## Crystals that contain niobium compared by minimum optical phonon frequency, longitudinal speed of sound, density and mean nearest-neighbour distance

This covers 19 crystals that contain niobium. The minimum optical phonon frequency, longitudinal speed of sound, density and mean nearest-neighbour distance in the table were all obtained from PET-OMAD-S calculations in UPET 0.3.1.

```json
[
  {"crystal": "Nb3Al5 (Pmmm)", "min. optical phonon at Γ (cm⁻¹)": 141.0, "longitudinal speed of sound (km/s)": 6.6, "density (g/cm³)": 5.3, "mean nearest-neighbour distance (Å)": 2.73},
  {"crystal": "NbMoSi4 (C2/m)", "min. optical phonon at Γ (cm⁻¹)": 189.0, "longitudinal speed of sound (km/s)": 7.7, "density (g/cm³)": 6.0, "mean nearest-neighbour distance (Å)": 2.63},
  {"crystal": "NbInO4 (P2/c)", "min. optical phonon at Γ (cm⁻¹)": 113.5, "longitudinal speed of sound (km/s)": 6.3, "density (g/cm³)": 6.2, "mean nearest-neighbour distance (Å)": 1.96},
  {"crystal": "Nb2PbO6 (P-31m)", "min. optical phonon at Γ (cm⁻¹)": -74.5, "longitudinal speed of sound (km/s)": 4.8, "density (g/cm³)": 6.3, "mean nearest-neighbour distance (Å)": 2.05},
  {"crystal": "Ba2TiNbO6 (Fm-3m)", "min. optical phonon at Γ (cm⁻¹)": 121.3, "longitudinal speed of sound (km/s)": 6.9, "density (g/cm³)": 6.5, "mean nearest-neighbour distance (Å)": 2.18},
  {"crystal": "NbSnC2 (P-3m1)", "min. optical phonon at Γ (cm⁻¹)": -147.7, "longitudinal speed of sound (km/s)": 5.7, "density (g/cm³)": 6.8, "mean nearest-neighbour distance (Å)": 2.12},
  {"crystal": "Nb2SiC (Pmc2_1)", "min. optical phonon at Γ (cm⁻¹)": 41.5, "longitudinal speed of sound (km/s)": 6.4, "density (g/cm³)": 6.8, "mean nearest-neighbour distance (Å)": 2.24},
  {"crystal": "Nb3V3CN5 (Cm)", "min. optical phonon at Γ (cm⁻¹)": 180.9, "longitudinal speed of sound (km/s)": 8.5, "density (g/cm³)": 7.5, "mean nearest-neighbour distance (Å)": 2.09},
  {"crystal": "NbRuCN (P-6m2)", "min. optical phonon at Γ (cm⁻¹)": -120.4, "longitudinal speed of sound (km/s)": 6.5, "density (g/cm³)": 7.7, "mean nearest-neighbour distance (Å)": 2.03},
  {"crystal": "TaNb3P4 (Pmm2)", "min. optical phonon at Γ (cm⁻¹)": 76.3, "longitudinal speed of sound (km/s)": 6.3, "density (g/cm³)": 7.8, "mean nearest-neighbour distance (Å)": 2.52},
  {"crystal": "NbGe2 (Cmcm)", "min. optical phonon at Γ (cm⁻¹)": 66.6, "longitudinal speed of sound (km/s)": 5.0, "density (g/cm³)": 8.1, "mean nearest-neighbour distance (Å)": 2.63},
  {"crystal": "NbAl2Ru3 (P4/mmm)", "min. optical phonon at Γ (cm⁻¹)": 111.9, "longitudinal speed of sound (km/s)": 6.4, "density (g/cm³)": 8.9, "mean nearest-neighbour distance (Å)": 2.61},
  {"crystal": "Ta2Nb2Si3Ge (Pm)", "min. optical phonon at Γ (cm⁻¹)": 37.6, "longitudinal speed of sound (km/s)": 5.3, "density (g/cm³)": 9.2, "mean nearest-neighbour distance (Å)": 2.62},
  {"crystal": "Ta2NbMoP4 (Pmm2)", "min. optical phonon at Γ (cm⁻¹)": 110.8, "longitudinal speed of sound (km/s)": 6.1, "density (g/cm³)": 9.3, "mean nearest-neighbour distance (Å)": 2.49},
  {"crystal": "Hf2Nb3N5 (R-3m)", "min. optical phonon at Γ (cm⁻¹)": 84.7, "longitudinal speed of sound (km/s)": 6.7, "density (g/cm³)": 10.8, "mean nearest-neighbour distance (Å)": 2.20},
  {"crystal": "TaNb3Bi4 (Pmm2)", "min. optical phonon at Γ (cm⁻¹)": 35.8, "longitudinal speed of sound (km/s)": 3.8, "density (g/cm³)": 12.0, "mean nearest-neighbour distance (Å)": 2.85},
  {"crystal": "Hf5Nb2N7 (C2/m)", "min. optical phonon at Γ (cm⁻¹)": 94.5, "longitudinal speed of sound (km/s)": 6.0, "density (g/cm³)": 12.5, "mean nearest-neighbour distance (Å)": 2.20},
  {"crystal": "Nb2PtIrMo4 (Pm)", "min. optical phonon at Γ (cm⁻¹)": 87.0, "longitudinal speed of sound (km/s)": 5.4, "density (g/cm³)": 12.7, "mean nearest-neighbour distance (Å)": 2.56},
  {"crystal": "Hf2Ta2NbC5 (Imm2)", "min. optical phonon at Γ (cm⁻¹)": 103.2, "longitudinal speed of sound (km/s)": 6.2, "density (g/cm³)": 12.7, "mean nearest-neighbour distance (Å)": 2.23}
]
```

The highest longitudinal speed of sound here belongs to Nb3V3CN5, at 8.5 km/s. The lowest longitudinal speed of sound belongs to TaNb3Bi4, at 3.8 km/s. Broadly, the crystals with a higher minimum optical phonon frequency are the ones with a higher longitudinal speed of sound, though there are exceptions. Nb2PtIrMo4 and NbRuCN go against it. The minimum optical phonon frequency of Nb2PtIrMo4 is higher than that of NbRuCN (87.0 cm⁻¹ and -120.4 cm⁻¹), but the longitudinal speed of sound of Nb2PtIrMo4 is lower: 5.4 km/s compared with 6.5 km/s. For the 4 crystals that contain nitrogen, the mean longitudinal speed of sound is 6.9 km/s. For all the others it is 5.9 km/s. Negative entries in the phonon table are the usual way of listing imaginary frequencies, so any of them means this form of the structure is not stable. Calculations of this kind can't show whether all of these crystals can be made. A few of them exist only on paper so far.